Computed gap between filled and empty levels, outward shift of the neighbours and maximum shift of a host atom for point defects in crystals that contain gallium

Below are the gap between filled and empty levels, outward shift of the neighbours and maximum shift of a host atom of 13 point defects in crystals that contain gallium. All values were calculated with r2SCAN in the unnamed code.

| crystal | crystal structure | defect | gap between filled and empty levels (eV) | mean outward shift of neighbours (Å) | max. shift of a host atom (Å) |
|---|---|---|---|---|---|
| Ga3In2Sb5 | R3m | Ga vacancy (site 2 of 3), cell of 29 atoms | 0.0 | -0.260 | 0.6 |
| GaInSb2 | C2 | Ga-on-Sb antisite (next to 3 Ga and 1 In), cell of 36 atoms | 0.0 | -0.189 | 0.2 |
| Ga2AsP | Cm | As vacancy (site 1 of 2), cell of 31 atoms | 0.0 | -0.187 | 0.6 |
| Ga2In4As3P3 | Cm | As vacancy (next to 3 Ga and 1 In), cell of 35 atoms | 0.0 | -0.152 | 0.9 |
| YScAlGaN4 | Pm | N vacancy (next to 2 Ga, 1 Sc and 1 Y), cell of 31 atoms | 0.3 | -0.006 | 0.1 |
| Ga3AlN4 | C2/m | Ga-on-Al antisite, cell of 32 atoms | 1.7 | 0.036 | 0.0 |
| AlGa3O6 | R3 | Ga-on-Al antisite, cell of 40 atoms | 4.1 | 0.051 | 0.1 |
| LuGaIn2O6 | R3 | In-on-Ga antisite, cell of 40 atoms | 2.7 | 0.122 | 0.2 |
| Sc3AlGaN5 | Cm | Sc vacancy (site 2 of 3), cell of 29 atoms | 0.0 | 0.124 | 0.2 |
| Al2GaInO6 | R3 | In-on-Al antisite (site 1 of 2), cell of 40 atoms | 3.8 | 0.163 | 0.2 |
| Al3GaO6 | R3 | Al vacancy (site 3 of 3), cell of 39 atoms | 0.2 | 0.174 | 0.4 |
| GaInBiAs | R3m | Bi-on-As antisite, cell of 28 atoms | 0.0 | 0.195 | 0.2 |
| GaInN2 | Cm | Ga vacancy (site 2 of 3), cell of 35 atoms | 0.0 | 0.283 | 0.3 |

No clear relation between gap between filled and empty levels and outward shift of the neighbours showed up in this table. For outward shift of the neighbours, the extremes were the Ga vacancy in GaInN2 at 0.283 Å and the Ga vacancy in Ga3In2Sb5 at -0.260 Å.